### Results for crystals of three elements: Poisson's ratio, density, shear modulus and Debye temperature

Below you will find Poisson's ratio, density, shear modulus and Debye temperature of 16 crystals of three elements. The numbers come from PBEsol calculations run in the unnamed plane-wave code.

| crystal | Poisson's ratio | density (g/cm³) | shear modulus (GPa) | elastic Debye temperature (K) |
|---|---|---|---|---|
| AlPO4 (C222_1) | -0.18 | 2.2 | 28.5 | 461 |
| NbMoSi4 (C2/m) | 0.19 | 6.0 | 155.7 | 695 |
| Mn2ZnS3 (Immm) | 0.24 | 4.8 | 42.6 | 393 |
| Zr2HfN3 (Immm) | 0.25 | 9.6 | 162.7 | 601 |
| GaAlP2 (P3m1) | 0.27 | 3.2 | 47.7 | 465 |
| In5As2P3 (I-4m2) | 0.29 | 5.1 | 29.7 | 268 |
| YMnC (P4/nmm) | 0.30 | 6.0 | 51.4 | 401 |
| In4As3P (Amm2) | 0.30 | 5.4 | 27.1 | 247 |
| LiGaO2 (P4_12_12) | 0.30 | 4.0 | 39.6 | 467 |
| In5Bi2P3 (I-4m2) | 0.32 | 6.0 | 20.8 | 200 |
| NbRu3Si2 (P4/mmm) | 0.33 | 9.4 | 100.5 | 461 |
| V6SnSb (Pm-3) | 0.34 | 7.8 | 68.0 | 404 |
| TaAgO3 (R-3c) | 0.34 | 9.4 | 72.3 | 406 |
| ZrCuN2 (P3m1) | 0.34 | 6.5 | 70.9 | 487 |
| BeCd4Se5 (I-4) | 0.34 | 5.6 | 20.0 | 215 |
| LiAuGe (P6_3/mmc) | 0.36 | 9.4 | 23.5 | 209 |

Sorting by Debye temperature mostly sorts by shear modulus as well: crystals with a higher Debye temperature generally show a higher shear modulus. The trend breaks for LiGaO2 and V6SnSb. With 467 K against 404 K, the Debye temperature of LiGaO2 is higher, while its shear modulus of 39.6 GPa is lower than the 68.0 GPa of V6SnSb. Look at LiGaO2 and NbRu3Si2: with Debye temperature at 467 K and 461 K they are close, yet the shear modulus is 39.6 GPa for one and 100.5 GPa for the other.